## Elastic constant C44, minimum direct gap and transverse speed of sound calculated for crystals of space group P3m1 that contain sulfur

For each of 13 crystals of space group P3m1 that contain sulfur, the following table gives the elastic constant C44, minimum direct gap and transverse speed of sound as calculated with PBE in the unnamed code.

```
crystal,C44 (GPa),minimum direct gap (eV),transverse speed of sound (km/s)
CaTiSO2,69.3,1.9,3.50
Mg3TeS2,13.2,1.3,2.45
Mg3Cd3Se5S,13.8,1.1,1.93
Be2CdHgS4,25.8,1.1,2.40
Be3Cd3Se5S,18.2,1.0,2.17
Ca2CdHgS4,5.7,0.9,1.55
ZnCd5SeS5,15.7,0.7,1.95
Zn2CdHgS4,19.5,0.7,2.08
Zn3Cd3Se5S,16.2,0.7,1.94
Mg2Cd4TeS5,14.0,0.4,2.03
Zn6TeSe4S,22.0,0.3,2.29
Zn2Cd4TeS5,16.7,0.3,2.04
Zn3TeS2,23.8,0.2,2.46
```

Among these crystals, CaTiSO2 has the largest minimum direct gap, 1.9 eV, and Zn3TeS2 the smallest minimum direct gap, 0.2 eV. For these entries, knowing the minimum direct gap does not allow the transverse speed of sound to be judged in any clear way. Splitting the table into the 6 crystals that contain zinc and the rest gives mean values of minimum direct gap of 0.5 eV and 1.1 eV, respectively.

It should be kept in mind that such calculations do not tell whether every one of these crystals can be made. Several exist only on paper.